## Crystals of space group R3m that contain fluorine: volume per atom and density

Below are volume per atom and density of 8 crystals of space group R3m that contain fluorine. We calculated them with UPET at the PET-MAD-S 1.6 level. The mean atomic mass is not a calculated result. It follows from the formula.

| crystal | volume per atom (Å³) | density (g/cm³) | mean atomic mass (u) |
|---|---|---|---|
| SrCaNF | 17.20 | 3.88 | 40.18 |
| Cs3RbLi2In2F12 | 16.55 | 4.79 | 47.78 |
| LaYCF | 18.08 | 5.94 | 64.71 |
| LuAgPF | 16.51 | 8.37 | 83.20 |
| Cs2GaTlBr3F3 | 28.08 | 4.95 | 83.66 |
| Hg2NF | 19.31 | 9.33 | 108.55 |
| Hg2PF | 23.40 | 8.01 | 112.79 |
| Hg2AsF | 25.00 | 8.22 | 123.78 |

- Of all entries, Cs2GaTlBr3F3 has the largest volume per atom, 28.08 Å³. LuAgPF has the smallest one, 16.51 Å³.
- Crystals with a larger volume per atom mostly have a higher mean atomic mass as well.
- SrCaNF breaks the pattern when set beside LuAgPF. Its volume per atom is larger (17.20 Å³ against 16.51 Å³). Its mean atomic mass, however, is lower (40.18 u against 83.20 u).